The table below holds calculated values of work function and mean nearest-neighbour distance for 14 films that contain aluminium. All of them come from PBE runs in Quantum ESPRESSO.

| crystal | crystal structure | film | work function (eV) | mean nearest-neighbour distance (Å) |
|---|---|---|---|---|
| AlNiCu(100) | I4mm | 4.4 Å | 4.412 | 2.4689 |
| Al3Cu2(10-10) | P-3m1 | 14.4 Å | 4.599 | 2.4750 |
| Al2NiCu(110) | P4/mmm | 6.2 Å | 4.638 | 2.4960 |
| Al2CuAgPt(001) | – | 9 Å, Pt at the surface | 4.602 | 2.5071 |
| Al3CuPt(11-20) | P3m1 | 4.2 Å | 4.631 | 2.5224 |
| Al4AuPd(11-20) | R-3m | 6.4 Å | 4.509 | 2.5536 |
| Al2CuAg(100) | Imm2 | 7.3 Å | 4.213 | 2.5887 |
| TiAl2Cu(100) | Imm2 | 6.8 Å | 3.887 | 2.6200 |
| TiAl4(001) | C2/m | 10.2 Å | 3.788 | 2.7176 |
| LaAl3Au(100) | I4mm | 8.8 Å | 4.015 | 2.7239 |
| TiTaAl4(010) | Amm2 | 5.9 Å | 4.282 | 2.7274 |
| Ti2Al3(111) | – | 12 Å, Ti at the surface | 4.386 | 2.7898 |
| TiAl(110) | P4/mmm | 17.9 Å | 4.033 | 2.8032 |
| Al3In2(111) | – | 12 Å, In at the surface | 3.608 | 2.8582 |

Al3In2(111) has the largest mean nearest-neighbour distance in the table, 2.8582 Å, and AlNiCu(100) the smallest, 2.4689 Å. A larger mean nearest-neighbour distance tends to go with a smaller work function. Al3CuPt(11-20) and AlNiCu(100) go against this tendency: Al3CuPt(11-20) has the larger mean nearest-neighbour distance (2.5224 Å against 2.4689 Å), yet its work function is larger (4.631 eV against 4.412 eV). A further counterexample comes from Ti2Al3(111) and TiAl2Cu(100). The mean nearest-neighbour distance of Ti2Al3(111) (2.7898 Å) exceeds that of TiAl2Cu(100) (2.6200 Å), yet Ti2Al3(111) has a work function of 4.386 eV, which is larger than the 3.887 eV of TiAl2Cu(100).